The table below lists the mean nearest-neighbour distance, formation energy and density of 10 crystals of space group C2/m, which I calculated with PBEsol in VASP 6.6.1.

```
crystal    mean nearest-neighbour distance (Å)  formation energy (eV/atom)  density (g/cm³)
NbAlO4                                    1.86                      -2.954             4.33
LiInO                                     1.98                      -1.110             4.68
CdP2O6                                    1.71                      -1.792             4.92
LiAgF                                     2.15                      -1.593             5.33
Ge4Te2SeS                                 2.78                      -0.150             5.96
ZrHfTi4N6                                 2.12                      -1.920             7.44
MgCd6O7                                   2.28                      -1.299             7.66
TaGaN2O                                   1.93                      -1.142             8.16
Ni3Pd                                     2.47                       0.035            10.18
NbW2Mo                                    2.74                      -0.069            14.46
```

The mean nearest-neighbour distance ranges from 1.71 Å for CdP2O6 up to 2.78 Å for Ge4Te2SeS. Where the mean nearest-neighbour distance is larger, the formation energy is mostly higher as well. Compare LiAgF and LiInO. The mean nearest-neighbour distance is 2.15 Å for LiAgF and 1.98 Å for LiInO, the formation energy -1.593 eV/atom and -1.110 eV/atom. Here the crystal with the larger mean nearest-neighbour distance has the lower formation energy, contrary to the trend. Likewise, Ge4Te2SeS has a larger mean nearest-neighbour distance than Ni3Pd, at 2.78 Å compared with 2.47 Å, while its formation energy, -0.150 eV/atom, is lower than that of Ni3Pd, which is 0.035 eV/atom.